## Density, effective hole mass and lattice parameter a of crystals of space group P6_3mc that contain carbon: calculated values

For 6 crystals of space group P6_3mc that contain carbon, the density, effective hole mass and lattice parameter a given here were obtained from calculations with PBE, performed in the unnamed code. Of the quantities listed, the mean atomic mass alone is taken from the formula and not from the calculations.

| crystal | density (g/cm³) | hole mass (mₑ) | a (Å) | mean atomic mass (u) |
|---|---|---|---|---|
| HfSiC2 | 7.2 | 0.4 | 3.3675 | 57.65 |
| SnC | 6.6 | 0.2 | 3.5951 | 65.36 |
| GeSnC2 | 6.2 | 0.3 | 3.4282 | 53.84 |
| SiSnC2 | 5.3 | 0.5 | 3.3417 | 42.70 |
| ZrSiC2 | 4.4 | 0.2 | 3.3775 | 35.83 |
| SiC | 3.2 | 0.6 | 3.0950 | 20.05 |

- The largest lattice parameter a in the table belongs to SnC, with 3.5951 Å. The smallest lattice parameter a is that of SiC, with 3.0950 Å.
- As a rule, though with some deviations, the crystals whose lattice parameter a is larger are those whose effective hole mass is smaller.
- One deviation concerns GeSnC2 and ZrSiC2. The lattice parameter a is larger for GeSnC2, at 3.4282 Å against 3.3775 Å, but the effective hole mass of GeSnC2, 0.3 mₑ, is larger than that of ZrSiC2, 0.2 mₑ.
- On average, the lattice parameter a is 3.4550 Å for the 3 crystals that contain tin and 3.2800 Å for the others.